### Computed elastic constant C44 and volume per atom for crystals that contain carbon

The table lists the elastic constant C44 and volume per atom of 10 crystals that contain carbon, calculated with PBEsol in the unnamed plane-wave code. The calculations say nothing about whether every one of these crystals can be made. Some are purely hypothetical.

```
crystal   structure  C44 (GPa)  volume per atom (Å³)
Zr2Ta2CN       P3m1      41.87                 14.68
TaAlCN         P3m1      53.01                 12.40
HfAlCN          R3m      79.89                 10.63
TaRuWC        P-6m2     102.35                 13.11
Ti2C          Fd-3m     120.85                 13.02
TaNb4CN4       P3m1     198.88                 10.76
Zr2HfCN2       P3m1     199.76                 11.98
Hf2NbC2N       P3m1     214.37                 11.60
TiNb2CN2       P3m1     214.44                 10.31
VWCN           P3m1     272.21                  9.43
```

In most cases, the higher the elastic constant C44, the smaller the volume per atom. The trend does not hold for Zr2HfCN2 and HfAlCN, among others: Zr2HfCN2 has the higher elastic constant C44 of the two (199.76 GPa against 79.89 GPa) but a larger volume per atom (11.98 Å³ against 10.63 Å³). A mean volume per atom of 12.74 Å³ holds for the 4 crystals that contain tantalum, compared with 11.16 Å³ for the remaining ones. VWCN sits at the bottom of the volume per atom range with 9.43 Å³, and Zr2Ta2CN at the top with 14.68 Å³.